Calculated density and minimum direct gap for crystals that contain oxygen

The following table contains calculated values: the density and minimum direct gap of 7 crystals that contain oxygen, obtained with AM05 in VASP.

```
crystal	density (g/cm³)	minimum direct gap (eV)
ZrHf3O8 (P-42m)	9.60	4.47
Hf2TiSiO8 (I-4m2)	6.84	3.76
SrHf2PbO6 (P4/mmm)	9.00	3.58
LaScO3 (cubic perovskite)	5.87	2.77
TiGeO4 (I-4m2)	4.55	2.59
Cs2CuAgO2 (C2/m)	4.59	1.34
Cu2O (Pn-3m)	6.25	0.55
```

A tendency can be seen in the table: a larger minimum direct gap mostly comes with a higher density. An exception is TiGeO4. Its minimum direct gap of 2.59 eV exceeds the 0.55 eV of Cu2O, but its density, 4.55 g/cm³, is lower than that of Cu2O, 6.25 g/cm³.